**Films with (001) faces: density of states near the Fermi level and mean nearest-neighbour distance**

The table below lists 14 films with (001) faces with their density of states near the Fermi level and mean nearest-neighbour distance, all calculated with PBE in Quantum ESPRESSO 7.5.

```
crystal	crystal structure	film	DOS within 0.2 eV of the Fermi level (states/eV per atom)	mean nearest-neighbour distance (Å)
Ti(001)	fcc	10.3 Å	1.990	2.8052
TiMo(001)	–	10 Å, Ti at the surface	1.343	2.5670
ZrTe(001)	Pnma	10.6 Å	0.904	2.8809
TiSi(001)	Pnma	10.0 Å	0.871	2.4679
W(001)	bcc	20.7 Å	0.704	2.7198
NiCu4(001)	C2/m	5.4 Å	0.552	2.4732
In(001)	bcc	17.1 Å	0.491	3.2659
Zr2TiC3(001)	Immm	4.9 Å	0.452	2.2134
Ti3CN2(001)	Immm	18.2 Å	0.381	2.0961
TiSi2(001)	Cmcm	8.9 Å	0.362	2.4771
NiB(001)	Cmcm	8.9 Å	0.319	1.9366
Ag3Au2(001)	–	10 Å, Au at the surface	0.278	2.9156
Ag(001)	–	10 Å, Ag at the surface	0.261	2.9098
Zr3Ta2C5(001)	–	12 Å, Ta at the surface	0.163	2.2008
```

The largest mean nearest-neighbour distance in the table belongs to In(001) (3.2659 Å). The smallest mean nearest-neighbour distance belongs to NiB(001) (1.9366 Å). The density of states near the Fermi level does not follow the mean nearest-neighbour distance in any clear way across this table.